# Computed density and volume per atom of crystals that contain lead

For 6 crystals that contain lead, the density and volume per atom were obtained from PBE0 calculations carried out in VASP 6.6.1, and the results are compiled below.

```
crystal	structure	density (g/cm³)	volume per atom (Å³)
PbO	rock salt	10.5	17.588
HgPbSe2	P-4m2	6.8	34.555
HgPbTe2	P-4m2	6.6	41.466
MgSnPbTe3	P3m1	6.6	30.955
HgPbS2	P-4m2	6.4	30.633
MgSnPbS3	P3m1	5.4	22.871
```

Among the crystals listed, PbO exhibits the highest density, at 10.5 g/cm³, while MgSnPbS3 exhibits the lowest, at 5.4 g/cm³. No clear relation between volume per atom and density is apparent in this set. The mean atomic mass, in u, is divided by the volume per atom, in Å³, to give the density, which is converted to g/cm³ by multiplication by 1.6605.